Computed shear modulus, density and elastic constant C13 of selected crystals of space group P6_3mc

For 13 crystals of space group P6_3mc, the shear modulus, density and elastic constant C13 were calculated with r2SCAN, using the unnamed code, and are summarised in the table.

| crystal | shear modulus (GPa) | density (g/cm³) | C13 (GPa) |
|---|---|---|---|
| TaSiC2 | 113.2 | 7.87 | 119.32 |
| NbSiC2 | 102.1 | 4.88 | 118.29 |
| MoSiC2 | 109.8 | 5.29 | 118.01 |
| MgZn2O3 | 45.0 | 4.76 | 104.80 |
| Ga2InN3 | 84.9 | 6.44 | 96.24 |
| La4CdS6O | 31.4 | 5.33 | 45.91 |
| Zn2CdS3 | 26.5 | 4.39 | 45.70 |
| AlGaInP3 | 44.9 | 3.81 | 38.26 |
| Ga2InP3 | 46.4 | 4.36 | 35.91 |
| CaCdGeP2 | 29.6 | 4.09 | 34.77 |
| Ga2InAs3 | 38.4 | 5.38 | 29.57 |
| AlGaInSb3 | 28.0 | 5.13 | 22.83 |
| KSnSb | 14.9 | 4.20 | 14.08 |

At the ends of the range of the shear modulus stand TaSiC2 (113.2 GPa) and KSnSb (14.9 GPa). The elastic constant C13 and the shear modulus tend to rise together, with a higher elastic constant C13 usually accompanied by a higher shear modulus. One departure from this is found for Zn2CdS3 compared with Ga2InAs3. The elastic constant C13 is higher for Zn2CdS3 (45.70 GPa against 29.57 GPa), but the shear modulus is lower (26.5 GPa against 38.4 GPa). A mean shear modulus of 108.4 GPa is obtained for the 3 crystals that contain silicon, compared with 39.0 GPa for the rest. With one element moved down its group and the rest kept, the shear modulus drops step by step (Ga2InN3 84.9 GPa, Ga2InP3 46.4 GPa, Ga2InAs3 38.4 GPa).